## Crystals that contain barium: band gaps

The table holds band gaps for 8 crystals that contain barium. The values come from r2SCAN calculations run in VASP 6.6.1. All calculations use structures relaxed earlier with PBE. The mean atomic mass is not a calculated result. It follows from the formula.

| crystal | mean atomic mass (u) | band gap (eV) |
|---|---|---|
| Ba2AgSb (Heusler) | 126.1 | 0.469 |
| Ba5Ge3H (I4/mcm) | 100.6 | 0.000 |
| Ba2TaAlSe6 (P4/mmm) | 95.6 | 0.000 |
| Ba2SO (P3m1) | 80.7 | 2.623 |
| BaLaAl2Ge2 (Pmm2) | 79.2 | 0.000 |
| BaHf2SnO6 (P4/mmm) | 70.9 | 3.492 |
| Ba3GaPO7 (P6_3mc) | 52.1 | 3.702 |
| BaLiB3S6 (Cc) | 33.6 | 3.174 |

Mean band gap: 3.272 eV for the 3 crystals that contain oxygen, 0.729 eV for the rest. On the whole, as band gap rises, mean atomic mass falls, with some departures. An exception: Ba2AgSb, with band gap 0.469 eV, has a mean atomic mass of 126.1 u, while Ba2TaAlSe6, with band gap 0.000 eV, has 95.6 u. So Ba2AgSb has the larger band gap, but its mean atomic mass is higher.

These results say nothing about whether all the crystals can be made, and some are purely hypothetical.